### Volume per atom, density and density of states near the Fermi level for a set of crystals of space group P-3m1

The volume per atom, density and density of states near the Fermi level given here for 9 crystals of space group P-3m1 are calculated values, obtained with revPBE in GPAW. The volumes given by revPBE tend to exceed measured values slightly. As a result, densities come out slightly too low.

| crystal | volume per atom (Å³) | density (g/cm³) | DOS within 0.2 eV of the Fermi level (states/eV per atom) |
|---|---|---|---|
| SiSn | 28.1 | 4.3 | 0.3 |
| YAl2Ge2 | 21.5 | 4.5 | 0.3 |
| MgTl2C2 | 18.0 | 8.4 | 0.3 |
| NbW2 | 16.8 | 15.2 | 0.4 |
| NbMo2 | 16.6 | 9.5 | 0.6 |
| PdPt2 | 15.7 | 17.5 | 1.9 |
| Mg3TeO2 | 15.1 | 4.3 | 0.2 |
| MgAu2C2 | 14.8 | 9.9 | 0.6 |
| Cu2Pt | 13.8 | 13.0 | 0.4 |

Crystals with a higher density of states near the Fermi level tend to have a higher density as well. The tendency is not followed by NbMo2 and NbW2. Although the density of states near the Fermi level of NbMo2 is higher (0.6 states/eV per atom against 0.4 states/eV per atom), its density is lower than that of NbW2 (9.5 g/cm³ against 15.2 g/cm³).